This table covers 10 crystals of space group C2/c. Its columns give the minimum direct gaps, computed with PBEsol using SIESTA. One point on the geometry. The structures come from an earlier relaxation with r2SCAN. The mean atomic mass is given by the composition. The calculations do not produce it.

| crystal | minimum direct gap (eV) | mean atomic mass (u) |
|---|---|---|
| NaCdBO3 | 2.0 | 32.37 |
| NaZnBO3 | 3.1 | 24.53 |
| YWN3 | 2.5 | 62.95 |
| LuScSi2O7 | 4.4 | 35.28 |
| LuAlSi2O7 | 4.3 | 33.65 |
| NaCaBO3 | 3.2 | 20.31 |
| NaMgBO3 | 3.8 | 17.68 |
| K2CO3 | 4.0 | 23.03 |
| Ta2O5 | 3.2 | 63.13 |
| LuYSi2O7 | 4.7 | 39.28 |

In the table, LuYSi2O7 has the largest minimum direct gap. That value is 4.7 eV. At the other end sits NaCdBO3, with 2.0 eV. Does the mean atomic mass follow the minimum direct gap? In this table, not in any clear way. Look at the 3 crystals that contain lutetium. On average their minimum direct gap is 4.5 eV. For the rest it is 3.1 eV.